**Volumes per atom across crystals that contain antimony**

For 14 crystals that contain antimony we calculated the volumes per atom with PET-OMAD-S in UPET 0.3.1, and the results are gathered in the table below. The mean atomic mass is included for reference and is fixed by the formula, not by any calculation.

| crystal | structure | volume per atom (Å³) | mean atomic mass (u) |
|---|---|---|---|
| La4SbAs3 | Pm-3m | 30.45 | 112.8 |
| GaIn3Sb2As2 | R3m | 29.88 | 100.9 |
| BiSbTe2Se | Imm2 | 29.75 | 133.0 |
| Rb2SbCl6 | Fm-3m | 28.76 | 56.2 |
| InSb | WC type | 26.17 | 118.3 |
| In3Sb | Fm-3m | 26.11 | 116.6 |
| Al7Sb3As4 | R3m | 25.46 | 61.0 |
| Ga2InSbP2 | P3m1 | 24.30 | 73.0 |
| Ca2Li2SbAs | Pmm2 | 22.73 | 48.5 |
| Ga5SbP6 | P1 | 20.74 | 54.7 |
| TaSbO5 | Cmmm | 18.57 | 54.7 |
| TaSbO5 | I4mm | 18.47 | 54.7 |
| Ru2SbP | Pmn2_1 | 15.27 | 88.7 |
| TaSbO5 | Amm2 | 13.81 | 54.7 |

As a rule of thumb for this table, a larger volume per atom goes along with a higher mean atomic mass, though not in every case. Ca2Li2SbAs and Ru2SbP break the pattern: Ca2Li2SbAs has the larger volume per atom of the two (22.73 Å³ versus 15.27 Å³), and still its mean atomic mass (48.5 u) is lower than that of Ru2SbP (88.7 u). Splitting the table helps here: the 3 crystals that contain tantalum reach a mean volume per atom of 16.95 Å³, and the remaining ones 25.42 Å³.